Table of band gaps for crystals that contain oxygen

mBEEF calculations in VASP 6.6.1 gave the band gaps listed here for 8 crystals that contain oxygen. These calculations used structures relaxed previously with HSE06. Mean atomic masses were taken from the formulas and were not a result of the calculations.

```json
[
  {"crystal": "TiO2 (Pnma)", "mean atomic mass (u)": 26.6, "band gap (eV)": 3.010},
  {"crystal": "YNbO4 (I4_1/a)", "mean atomic mass (u)": 41.0, "band gap (eV)": 4.402},
  {"crystal": "ZrO2 (Pca2_1)", "mean atomic mass (u)": 41.1, "band gap (eV)": 4.489},
  {"crystal": "YCuO2 (R-3m)", "mean atomic mass (u)": 46.1, "band gap (eV)": 3.078},
  {"crystal": "TeO2 (P4_12_12)", "mean atomic mass (u)": 53.2, "band gap (eV)": 3.334},
  {"crystal": "La2MnCdO6 (R-3)", "mean atomic mass (u)": 54.1, "band gap (eV)": 2.653},
  {"crystal": "Sr3SiO (Pnma)", "mean atomic mass (u)": 61.4, "band gap (eV)": 0.788},
  {"crystal": "HfO2 (P2_1/c)", "mean atomic mass (u)": 70.2, "band gap (eV)": 4.596}
]
```

At the top of the range in band gap stood HfO2 with 4.596 eV, and at the bottom Sr3SiO with 0.788 eV. The data gave no sign of a clear link between band gap and mean atomic mass.